The density and band gap of 19 crystals that contain oxygen were computed at the r2SCAN+rVV10 level with the unnamed plane-wave code. The table below collects the results. Mean atomic masses were taken from the formulas and did not come from the calculations.

```
crystal	structure	density (g/cm³)	band gap (eV)	mean atomic mass (u)
Li12Mn4SO11	Amm2	2.9	0.389	18.3
TiO2	Pbcn	4.4	3.060	26.6
MgZnO2	P-4m2	4.3	2.481	30.4
Ni3CuO4	Fmmm	6.4	0.000	38.0
KLaTiO4	P4/nmm	4.9	2.928	41.4
Sc3CuO	Pm-3m	4.4	0.000	42.9
AlWO4	C2/m	7.7	1.407	45.8
Sb2O5	P2_1/c	6.8	1.085	46.2
Ca2TaInO6	P4/mmm	5.9	1.401	47.2
CaZr2PbO6	P4/mmm	6.2	3.350	52.6
Sn3PbO8	Cmmm	7.7	0.921	57.6
Ba2HfTiO6	P4mm	7.3	2.948	59.7
Cs2Ge2O3	R-3m	4.7	1.372	65.6
SrBi2O6	P-31m	7.0	1.774	66.8
HfO2	P2_1/c	10.2	4.593	70.2
WO2	fluorite	12.2	0.000	71.9
PbO2	rutile	9.5	0.000	79.7
Pt2SeSO2	Pm	10.1	0.593	88.9
TaPb2BiO6	P4/mmm	9.9	0.000	90.0
```

At 12.2 g/cm³, WO2 showed the highest density of the table. Li12Mn4SO11 showed the lowest density, at 2.9 g/cm³. A higher density generally went together with a higher mean atomic mass. AlWO4 was an exception when compared with Cs2Ge2O3. Its density was higher, 7.7 g/cm³ against 4.7 g/cm³, and yet its mean atomic mass was lower, 45.8 u against 65.6 u. Cs2Ge2O3 had heavier atoms than AlWO4, yet it was less dense. The reason was the volume per atom, which was 22.94 Å³ for Cs2Ge2O3 and 9.84 Å³ for AlWO4. The comparison of WO2 with TaPb2BiO6 gave another exception. WO2 had the higher density, at 12.2 g/cm³ against 9.9 g/cm³, and yet its mean atomic mass was lower, at 71.9 u against 90.0 u. The lower density of TaPb2BiO6 compared with WO2, despite its heavier atoms, came from its larger volume per atom: 15.06 Å³ against 9.76 Å³.